## Computed effective electron mass, formation energy, density and band gap of crystals that contain magnesium

The following table holds the effective electron mass, formation energy, density and band gap of 7 crystals that contain magnesium. All values come from calculations with PBEsol in VASP 6.6.1.

```
crystal,structure,electron mass (mₑ),formation energy (eV/atom),density (g/cm³),band gap (eV)
Mg2GeH2O5,Imm2,0.4,-1.98,2.7,3.677
MgSe,wurtzite,0.2,-1.22,3.3,2.524
MgSiO3,R32,0.4,-2.77,3.8,5.020
CsRbMg2I3Br3,P-6m2,0.3,-1.60,4.1,3.342
Mg2Sb2O7,C2/m,0.3,-1.89,4.4,2.119
Mg6ZnSe7,R-3m,0.3,-1.13,4.5,0.990
Mg3Zn5CdSe9,P31m,0.1,-0.82,4.7,1.319
```

The table shows a tendency for the formation energy to decrease as the effective electron mass increases. A case that does not fit is the comparison of Mg6ZnSe7 (effective electron mass 0.3 mₑ, formation energy -1.13 eV/atom) with MgSe (effective electron mass 0.2 mₑ, formation energy -1.22 eV/atom), where the larger effective electron mass is accompanied by a higher formation energy. For the 3 crystals that contain oxygen, the mean formation energy is -2.21 eV/atom, compared with -1.19 eV/atom for the rest. The largest value of the formation energy belongs to Mg3Zn5CdSe9 (-0.82 eV/atom) and the smallest to MgSiO3 (-2.77 eV/atom).